Elastic constant C11, mean nearest-neighbour distance and elastic constant C12 of crystals of two elements

In this exercise we look at 17 crystals of two elements. Their elastic constant C11, mean nearest-neighbour distance and elastic constant C12 were calculated with SevenNet-l3i5+D3(BJ), using SevenNet 0.13.0, and are listed in the table.

| crystal | C11 (GPa) | mean nearest-neighbour distance (Å) | C12 (GPa) |
|---|---|---|---|
| Hf3N4 (Fd-3m) | 248 | 2.105 | 167.49 |
| ZnO (P4_2/mnm) | 135 | 1.957 | 100.89 |
| BAs (zinc blende) | 190 | 2.067 | 100.20 |
| CdS (wurtzite) | 75 | 2.540 | 52.38 |
| GaAs (wurtzite) | 102 | 2.455 | 47.94 |
| CdSe (zinc blende) | 58 | 2.653 | 44.57 |
| InAs (wurtzite) | 84 | 2.642 | 41.42 |
| SrO (rock salt) | 179 | 2.580 | 40.04 |
| Bi2O3 (Fd-3m) | 63 | 2.150 | 32.16 |
| Bi2S3 (R-3m) | 77 | 2.776 | 28.38 |
| Bi2Te3 (R-3m) | 61 | 3.106 | 22.36 |
| SrS (rock salt) | 114 | 2.995 | 22.12 |
| RbN3 (R-3m) | 25 | 1.639 | 17.69 |
| KN3 (R-3m) | 31 | 1.607 | 16.78 |
| KN3 (P4/mmm) | 45 | 1.626 | 13.68 |
| K2Se (antifluorite) | 30 | 3.291 | 12.72 |
| P2O3 (Fd-3m) | 11 | 1.669 | 5.75 |

In most cases, a crystal with a higher elastic constant C12 also has a higher elastic constant C11. The tendency does not hold for CdSe and SrS: CdSe has the higher elastic constant C12, 44.57 GPa against 22.12 GPa, but a lower elastic constant C11, 58 GPa against 114 GPa. A second exception involves CdS and SrO. CdS has the higher elastic constant C12 (52.38 GPa against 40.04 GPa), yet its elastic constant C11 of 75 GPa is lower than the 179 GPa found for SrO.